This table contains degree of spin polarisation near the Fermi level, net spin moment per atom and Fermi velocity of 10 crystals of three elements. The values come from PBEsol calculations run in FLEUR. The crystal structures were relaxed with PBE beforehand. Unlike the other columns, the mean atomic mass does not come from the calculations but from the formula.

```
crystal     structure  degree of spin polarisation (%)  net moment per atom (μB)  mean atomic mass (u)  mean Fermi velocity (×10⁵ m/s)
MnCrP2          P-3m1                                5                     0.326                    42                            2.88
CoNiSn2          Pmm2                               51                     0.100                    89                            2.96
DyPtBi   half-Heusler                               93                     1.611                   189                            0.53
CoRu2Mo         P-6m2                                0                     0.372                    89                            3.52
TiCrO2          P-3m1                               30                     0.993                    33                            1.84
NiCuRh           I4mm                               36                     0.427                    75                            2.64
VMnBi2          P-3m1                               46                     1.353                   131                            2.63
FeCuRe2          Pmm2                                5                     0.351                   123                            3.61
CrFe2Ni          P4mm                                7                     1.146                    56                            3.14
MnMoN2          P-6m2                               54                     0.720                    45                            1.80
```

- A higher Fermi velocity mostly goes with a lower degree of spin polarisation near the Fermi level in this table.
- Compared with TiCrO2, CoNiSn2 has a higher Fermi velocity (2.96 ×10⁵ m/s against 1.84 ×10⁵ m/s) but a higher degree of spin polarisation near the Fermi level (51 % against 30 %), contrary to the tendency.
- Of all entries, FeCuRe2 shows the highest Fermi velocity (3.61 ×10⁵ m/s) and DyPtBi the lowest (0.53 ×10⁵ m/s).